**Formation energy, Debye temperature and longitudinal speed of sound for a set of crystals that contain tantalum**

This data set holds 13 crystals that contain tantalum with their formation energy, Debye temperature and longitudinal speed of sound, all calculated with SevenNet-l3i5 using SevenNet 0.13.0.

```
crystal             formation energy (eV/atom)  elastic Debye temperature (K)  longitudinal speed of sound (km/s)
TaAl10W (P312)                          -0.189                          353.8                                 5.6
Ta5NbFe7 (R3m)                          -0.242                          332.2                                 4.9
TaNbNi6 (Pmm2)                          -0.347                          337.1                                 5.2
Ta2NbSi6 (C222)                         -0.504                          441.0                                 6.1
TiTa2V2C5 (I4/mmm)                      -0.586                          644.9                                 7.6
Ta2WCN2 (P3m1)                          -0.587                          491.0                                 6.1
TaNbB4 (Immm)                           -0.682                          630.3                                 7.3
TaIr3 (Cu3Au type)                      -0.687                          317.2                                 4.8
Ta2MoCN2 (Amm2)                         -0.724                          369.7                                 6.0
Ta2Nb2CrN5 (C2/m)                       -0.806                          371.1                                 5.4
TiTa2Nb2N5 (C2/m)                       -1.118                          393.7                                 5.9
TaAg2SbO6 (R-3)                         -1.453                          433.4                                 5.8
LiTa2AgO6 (R3)                          -2.330                          381.9                                 4.7
```

The formation energy and the Debye temperature showed no clear relation in this table.